### Densities of states near the Fermi level of crystals that contain nickel

We calculate the densities of states near the Fermi level of 6 crystals that contain nickel with LDA, running SIESTA, and collect the results in this table. A prior relaxation with r2SCAN provides the crystal structures for these calculations. The formula alone fixes the mean atomic mass, so this column is not a calculated result.

| crystal | structure | mean atomic mass (u) | DOS within 0.2 eV of the Fermi level (states/eV per atom) |
|---|---|---|---|
| Ti6AlNi | Pm-3 | 46.6 | 1.36 |
| ZrNi4Sn | F-43m | 74.1 | 1.00 |
| Co6NiPt | Pmm2 | 75.9 | 0.99 |
| InNiAg | P3m1 | 93.8 | 0.51 |
| Ni2SiGe | P2_1/m | 54.5 | 0.31 |
| Ni2PtSi6 | I4/mmm | 53.4 | 0.30 |

Across these crystals, the mean atomic mass and the density of states near the Fermi level do not relate in any obvious pattern. The density of states near the Fermi level ranges from 0.30 states/eV per atom for Ni2PtSi6 to 1.36 states/eV per atom for Ti6AlNi.